Calculated volume per atom, formation energy and maximum atomic spin moment of crystals that contain silicon

Calculations with VASP 6.6.1 at the PBE+U level have now been completed for 11 crystals that contain silicon, and the table gives their volume per atom, formation energy and maximum atomic spin moment. Unlike the other columns, the mean atomic mass comes from the formula and not from the calculations.

| crystal | structure | volume per atom (Å³) | mean atomic mass (u) | formation energy (eV/atom) | max. spin moment of an atom (μB) |
|---|---|---|---|---|---|
| Li3Ni3SiO8 | P2/m | 8.98 | 23.5 | -1.849 | 1.2 |
| Mn2SiO5 | Cmc2_1 | 10.77 | 27.2 | -2.319 | 4.0 |
| Mn4SiO7 | P6_3 | 11.78 | 30.0 | -2.323 | 4.6 |
| EuNi9Si4 | I4/mcm | 12.54 | 56.6 | -0.518 | 6.7 |
| EuCo6Si6 | Immm | 12.56 | 51.9 | -0.437 | 6.6 |
| SrMnSi2O7 | Cmcm | 12.73 | 28.2 | -2.824 | 2.8 |
| SrCrSi3O9 | Cc | 13.02 | 26.3 | -3.028 | 2.1 |
| BaVSi3O9 | Cc | 13.68 | 29.8 | -3.166 | 1.0 |
| BaNi2Si2O8 | P-3m1 | 15.91 | 33.8 | -2.318 | 2.2 |
| KVSiO4 | P6_3 | 16.59 | 26.0 | -2.747 | 1.9 |
| Ba5EuSi2Ge6 | Cmmm | 30.63 | 95.0 | -0.529 | 6.8 |

As a rule, a larger maximum atomic spin moment goes along with a higher mean atomic mass in this table. The trend does not hold for SrCrSi3O9 and BaVSi3O9. Although SrCrSi3O9 has the larger maximum atomic spin moment (2.1 μB against 1.0 μB), its mean atomic mass is lower: 26.3 u against 29.8 u. The largest maximum atomic spin moment in the table belongs to Ba5EuSi2Ge6, at 6.8 μB, and the smallest to BaVSi3O9, at 1.0 μB.